## Density, lattice parameter b and mean nearest-neighbour distance of crystals of space group P2_1/c that contain germanium

Listed are 7 crystals of space group P2_1/c that contain germanium and their density, lattice parameter b and mean nearest-neighbour distance. The calculations used PET-OMAD-S and were carried out in UPET. The mean atomic mass is not a calculated result. It follows from the chemical formula.

```json
[
  {"crystal": "MgSc2GeO6", "density (g/cm³)": 4.7, "b (Å)": 5.3260, "mean nearest-neighbour distance (Å)": 1.9393, "mean atomic mass (u)": 28.3},
  {"crystal": "Pt2SiGe", "density (g/cm³)": 13.1, "b (Å)": 5.9959, "mean nearest-neighbour distance (Å)": 2.4303, "mean atomic mass (u)": 122.7},
  {"crystal": "Pd2SiGe", "density (g/cm³)": 8.6, "b (Å)": 6.2157, "mean nearest-neighbour distance (Å)": 2.4537, "mean atomic mass (u)": 78.4},
  {"crystal": "MgGeN2", "density (g/cm³)": 4.2, "b (Å)": 6.5041, "mean nearest-neighbour distance (Å)": 1.9076, "mean atomic mass (u)": 31.2},
  {"crystal": "GeTe2O6", "density (g/cm³)": 5.4, "b (Å)": 6.6721, "mean nearest-neighbour distance (Å)": 1.9116, "mean atomic mass (u)": 47.1},
  {"crystal": "GeSe2O6", "density (g/cm³)": 4.3, "b (Å)": 6.7712, "mean nearest-neighbour distance (Å)": 1.7479, "mean atomic mass (u)": 36.3},
  {"crystal": "GeO2", "density (g/cm³)": 4.1, "b (Å)": 8.2024, "mean nearest-neighbour distance (Å)": 1.7444, "mean atomic mass (u)": 34.9}
]
```

In most pairs of crystals, the one with the larger mean nearest-neighbour distance has the smaller lattice parameter b. Pd2SiGe and MgSc2GeO6 go against this. Although Pd2SiGe has the larger mean nearest-neighbour distance of the two (2.4537 Å and 1.9393 Å), its lattice parameter b of 6.2157 Å is larger than the 5.3260 Å of MgSc2GeO6. The mean nearest-neighbour distance of MgSc2GeO6 is 1.9393 Å, close to the 1.9116 Å of GeTe2O6. The lattice parameter b, however, is 5.3260 Å for MgSc2GeO6 and 6.6721 Å for GeTe2O6. The lattice parameter b is largest for GeO2, at 8.2024 Å, and smallest for MgSc2GeO6, at 5.3260 Å.